RPBE calculations in SIESTA give the density of states near the Fermi level, work function and maximum atomic spin moment of the 12 films with (100) faces listed here. The structures were relaxed beforehand with PBE.

```
crystal           crystal structure                     film  DOS within 0.2 eV of the Fermi level (states/eV per atom)  work function (eV)  max. spin moment of an atom (μB)
AlCo3Ni2Ir2(100)                  –  10 Å, Al at the surface                                                       1.27               4.221                              1.78
VWO4(100)                      Cmmm                   13.3 Å                                                       0.35               4.486                              1.79
Co3Ni2RhIr2(100)                  –  10 Å, Rh at the surface                                                       1.26               4.359                              1.83
Co3Ni2PtIr2(100)                  –  10 Å, Pt at the surface                                                       1.32               4.611                              1.86
NbVO4(100)                  P-42_1m                    9.4 Å                                                       0.40               5.191                              1.89
Co2NiIr(100)                      –  10 Å, Co at the surface                                                       1.25               4.199                              1.99
CaMnSi(100)                  P4/nmm                    5.9 Å                                                       0.67               2.460                              2.56
FeCo5Ru(100)                      –   8 Å, Ru at the surface                                                       1.26               4.017                              2.66
YMnAs2(100)                  P4/nmm                    7.7 Å                                                       0.54               3.446                              2.95
Fe2Co5(100)                       –   8 Å, Fe at the surface                                                       1.19               3.709                              3.00
FeCoNi(100)                    Imm2                    3.7 Å                                                       1.31               3.786                              3.04
MnFeCo5(100)                      –   8 Å, Mn at the surface                                                       1.10               3.425                              3.89
```

The work function mostly falls as the maximum atomic spin moment rises: a larger maximum atomic spin moment tends to mean a smaller work function. NbVO4(100) and AlCo3Ni2Ir2(100) run against this: NbVO4(100) has the larger maximum atomic spin moment (1.89 μB against 1.78 μB), yet its work function is larger (5.191 eV against 4.221 eV). Of all entries, MnFeCo5(100) has the largest maximum atomic spin moment (3.89 μB) and AlCo3Ni2Ir2(100) the smallest (1.78 μB). The mean maximum atomic spin moment is 3.15 μB among the 4 crystals that contain iron and 2.08 μB among the rest.